**Sheets that contain bismuth: electron affinity, minimum direct gap and ionisation energy**

The table below lists the electron affinity, minimum direct gap and ionisation energy of 6 sheets that contain bismuth, all calculated with LDA in PySCF. The structures were not relaxed with the same method: that step was done earlier with r2SCAN+D3(BJ).

```
crystal	form	electron affinity (eV)	minimum direct gap (eV)	ionisation energy (eV)
BiSbSe3	3 layers	5.2	0.312	5.52
BiSbTe3	2 layers	4.7	0.536	5.17
Bi2TeSe2	2 layers	5.0	0.686	5.73
BiSb3Te3Se3	single layer	4.8	0.881	5.35
Bi4Sb2Te9	single layer	4.7	1.000	5.36
BiI3	single layer	4.2	2.564	6.61
```

The minimum direct gap ranges from 0.312 eV for BiSbSe3 up to 2.564 eV for BiI3. On the whole, the electron affinity decreases as the minimum direct gap increases. A case that runs against it is BiSb3Te3Se3, whose minimum direct gap of 0.881 eV exceeds the 0.536 eV of BiSbTe3, while its electron affinity of 4.8 eV is larger than the value for BiSbTe3, 4.7 eV. A mean minimum direct gap of 0.626 eV is found for the 3 crystals that contain selenium, and one of 1.367 eV for the rest.